Table of computed distance to the site's neighbours, change in volume per atom and maximum gap near the Fermi level for point defects in crystals that contain sulfur

We compute the distance to the site's neighbours, change in volume per atom and maximum gap near the Fermi level of 9 point defects in crystals that contain sulfur with r2SCAN+D3(BJ), using the unnamed code, and collect the results in the table below.

```
crystal,crystal structure,defect,mean distance to neighbours (Å),change in volume (%),max. gap near the Fermi level (eV)
As2S3,P2_1/c,8.33% Br,2.883,2.3,0.88
W2Se3S,P3m1,"Sb-doped, cell of 24 atoms",2.743,1.2,0.87
W2Mo3Se7S3,Cm,"P-doped, cell of 30 atoms",2.411,-1.0,0.79
CdS,wurtzite,"Ca-doped, cell of 36 atoms",2.671,1.1,1.80
WMoS4,P-3m1,"P-doped, cell of 48 atoms",2.407,-0.4,0.34
SnSeS,P3m1,"P-doped, cell of 36 atoms",2.583,-0.7,0.22
InSbS,C2/m,"Se-doped, cell of 36 atoms",2.675,0.5,1.21
MoTeS,R3m,14.3% As,2.535,-0.6,0.36
ZnHgS2,P6_3mc,"Ga-doped, cell of 32 atoms",2.312,-0.4,0.68
```

A larger distance to the site's neighbours mostly goes with a larger change in volume per atom in this set. P-doped SnSeS and P-doped WMoS4 illustrate a departure: the distance to the site's neighbours is 2.583 Å for P-doped SnSeS and 2.407 Å for P-doped WMoS4, but the change in volume per atom of P-doped SnSeS (-0.7 %) is smaller than that of P-doped WMoS4 (-0.4 %).